The table holds 7 crystals of the WC type that contain silver with their mean nearest-neighbour distance and lattice parameter c, all calculated with EAM using LAMMPS 22 Jul 2025.

```
crystal  mean nearest-neighbour distance (Å)  c (Å)
CuAg                                   2.738   4.43
CoAg                                   2.719   4.43
NiAg                                   2.727   4.43
AgPd                                   2.795   4.66
AgPt                                   2.734   4.78
AgAu                                   2.849   4.79
TiAg                                   2.903   4.84
```

The mean nearest-neighbour distance runs from 2.719 Å for CoAg up to 2.903 Å for TiAg. Where the lattice parameter c is larger, the mean nearest-neighbour distance is usually larger too. The rule is not strict. I note AgPt as an exception. Against CuAg, it has the larger lattice parameter c (4.78 Å against 4.43 Å), while its mean nearest-neighbour distance is smaller (2.734 Å against 2.738 Å).